Using VASP at the r2SCAN level, the elastic constant C12 and volume per atom were obtained for 9 crystals of space group R3m that contain arsenic. They are listed below. These results say nothing about whether every crystal listed can actually be made. Some of them exist only on paper.

| crystal | C12 (GPa) | volume per atom (Å³) |
|---|---|---|
| Al2SbAs | 37.6 | 26.117 |
| AlCdAsSe | 40.9 | 25.405 |
| GaCdAsSe | 37.4 | 25.522 |
| Al3GaAs3P | 48.3 | 22.216 |
| GaInAs2 | 37.7 | 25.630 |
| InCdAsTe | 32.7 | 31.675 |
| Al3GaBiAs3 | 41.7 | 24.959 |
| B2SbAs | 47.6 | 15.952 |
| Al3GaSbAs3 | 39.7 | 24.404 |

At 48.3 GPa, the elastic constant C12 of Al3GaAs3P is the highest in the table. That of InCdAsTe, 32.7 GPa, is the lowest. On the whole, the volume per atom is smaller where the elastic constant C12 is higher. Compare Al2SbAs with GaCdAsSe: the elastic constant C12 is 37.6 GPa and 37.4 GPa respectively, so Al2SbAs has the higher elastic constant C12, yet its volume per atom is larger (26.117 Å³ against 25.522 Å³). For the 3 crystals that contain cadmium, the mean elastic constant C12 is 37.0 GPa. The remaining crystals give 42.1 GPa.